We calculated the formation energy and maximum atomic spin moment of 9 crystals that contain titanium with PBE+U, running the calculations in VASP 6.6.1. The table gathers the results. The mean atomic mass is listed for convenience. It is taken from the formula, not from the calculations.

```
crystal,formation energy (eV/atom),mean atomic mass (u),max. spin moment of an atom (μB)
Cs2Ti2CoO6 (C222_1),-2.735,47.0,2.67
Li2Ti3CoO8 (R-3m),-2.955,24.6,2.68
Ca5TiMn4O15 (Pmm2),-2.650,28.3,3.03
Na4Ti3Mn2O12 (P-3),-2.585,25.6,2.96
Ti3MnIn2O9 (C2/m),-2.685,38.1,4.56
SrTi2Cr2O9 (Pmmn),-2.825,30.8,2.13
Ba3Ti4Cr2O15 (C2),-3.131,39.5,2.07
Li2Ti7V2O19 (C2/m),-3.186,25.2,1.03
Li6Ti2VF18 (P-3m1),-3.399,19.6,0.99
```

Of all the crystals listed, Ti3MnIn2O9 has the largest maximum atomic spin moment and Li6Ti2VF18 the smallest maximum atomic spin moment, with 4.56 μB and 0.99 μB. As a rough rule, crystals with a larger maximum atomic spin moment also tend to have a higher formation energy.

Ti3MnIn2O9 and Na4Ti3Mn2O12 run against this tendency. Ti3MnIn2O9 has the larger maximum atomic spin moment of the two (4.56 μB and 2.96 μB), while its formation energy is lower (−2.685 eV/atom and −2.585 eV/atom). Averaged over the 3 crystals that contain manganese, the maximum atomic spin moment is 3.52 μB, compared with 1.93 μB for the remaining crystals. These calculations do not settle whether all of the crystals can be made. Some of them have so far only been studied on paper.